Crystals with the antifluorite structure and their lattice parameter a and minimum direct gap

This page gathers lattice parameter a and minimum direct gap for 9 crystals with the antifluorite structure. None of these numbers are measured. They come from LAK calculations run in VASP 6.6.1.

```
crystal,a (Å),minimum direct gap (eV)
Li2O,4.541,6.8
Be2C,4.320,4.7
Mg2Si,6.314,2.8
Na2O,5.495,2.7
Rb2S,7.769,2.6
Rb2Se,8.061,2.4
Rb2Te,8.579,2.3
Rb2O,6.795,2.3
Mg2Ge,6.388,2.0
```

On the whole, a larger minimum direct gap goes with a smaller lattice parameter a in this table. Expect some exceptions. An example that breaks the pattern: Rb2Se (minimum direct gap 2.4 eV, lattice parameter an 8.061 Å) and Mg2Ge (minimum direct gap 2.0 eV, lattice parameter a 6.388 Å). Although the minimum direct gap of Rb2Se is larger, its lattice parameter a is larger. Rb2Te comes out on top in lattice parameter a, at 8.579 Å, while Be2C sits at the bottom with 4.320 Å. In the series Rb2O 6.795 Å, Rb2S 7.769 Å, Rb2Se 8.061 Å, Rb2Te 8.579 Å, only one element changes, moving down a group, and the lattice parameter a increases every time.